The table lists minimum direct gaps for 12 crystals of space group P3m1, calculated with revPBE in FLEUR MaX-R8.1. Structures: relaxed with PBE prior to the calculations reported here. The mean atomic mass follows directly from the formula of each crystal and is not a result of the calculations.

```
crystal	minimum direct gap (eV)	mean atomic mass (u)
Cd2HgSeS2	0.262	94.8
Cd2TeSe	0.280	107.8
CdHgS2	0.288	94.3
Al5GaSb6	0.644	77.9
Sr3SiSe	0.708	74.0
Pb2TeSe	1.176	155.2
ZnCdSeS	1.219	72.2
Al5GaAs6	1.253	54.5
CdZnS2	1.447	60.5
MgZnO2	1.829	30.4
AlGaBN3	3.203	24.9
YScO3	3.966	36.4
```

Across the table, the minimum direct gap ranges from 0.262 eV for Cd2HgSeS2 to 3.966 eV for YScO3. Where the mean atomic mass is higher, the minimum direct gap is mostly smaller.

The tendency does not hold in every case. Compare Pb2TeSe and CdHgS2: the former has the higher mean atomic mass (155.2 u against 94.3 u), but its minimum direct gap is larger (1.176 eV against 0.288 eV). For the 5 entries that contain cadmium, the mean minimum direct gap is 0.699 eV, compared with 1.826 eV for all other entries. These results do not indicate whether every crystal listed can be made. Some of them exist only on paper.